A table of density and band gap for crystals that contain sulfur

We worked through 16 crystals that contain sulfur in GPAW, computing the density and band gap of each with PW91, and the results went into the table below.

```json
[
  {"crystal": "MgAl2S4", "structure": "spinel", "density (g/cm³)": 2.556, "band gap (eV)": 2.53},
  {"crystal": "K2S", "structure": "antifluorite", "density (g/cm³)": 1.786, "band gap (eV)": 2.38},
  {"crystal": "ZnS", "structure": "wurtzite", "density (g/cm³)": 4.023, "band gap (eV)": 2.06},
  {"crystal": "BeCdSeS", "structure": "R3m", "density (g/cm³)": 4.502, "band gap (eV)": 1.83},
  {"crystal": "KBiS2", "structure": "R-3m", "density (g/cm³)": 4.669, "band gap (eV)": 1.40},
  {"crystal": "ZnSn2SeS2", "structure": "P3m1", "density (g/cm³)": 3.937, "band gap (eV)": 1.23},
  {"crystal": "Zr3HfS8", "structure": "P-4m2", "density (g/cm³)": 4.739, "band gap (eV)": 0.86},
  {"crystal": "TiTl2As2S6", "structure": "P-3", "density (g/cm³)": 4.777, "band gap (eV)": 0.83},
  {"crystal": "ZrS2", "structure": "P4_2/nmc", "density (g/cm³)": 4.144, "band gap (eV)": 0.82},
  {"crystal": "Pb2TeS", "structure": "R-3m", "density (g/cm³)": 7.752, "band gap (eV)": 0.57},
  {"crystal": "Sn2TeS", "structure": "R-3m", "density (g/cm³)": 5.786, "band gap (eV)": 0.00},
  {"crystal": "PbSnS2", "structure": "P4/mmm", "density (g/cm³)": 6.243, "band gap (eV)": 0.00},
  {"crystal": "NaBiS2", "structure": "P4/mmm", "density (g/cm³)": 5.285, "band gap (eV)": 0.00},
  {"crystal": "Mn2SeS", "structure": "P3m1", "density (g/cm³)": 3.812, "band gap (eV)": 0.00},
  {"crystal": "SnS", "structure": "rock salt", "density (g/cm³)": 5.049, "band gap (eV)": 0.00},
  {"crystal": "Hg2SeS", "structure": "P-4m2", "density (g/cm³)": 7.371, "band gap (eV)": 0.00}
]
```

The 4 crystals that contain tin had a mean band gap of 0.31 eV, compared with 1.11 eV for the others. As a tendency rather than a strict rule, the crystals with the higher densities had the smaller band gaps. An exception we marked was Zr3HfS8. Its density of 4.739 g/cm³ was higher than the 3.812 g/cm³ of Mn2SeS, but its band gap of 0.86 eV came out larger than the 0.00 eV of Mn2SeS.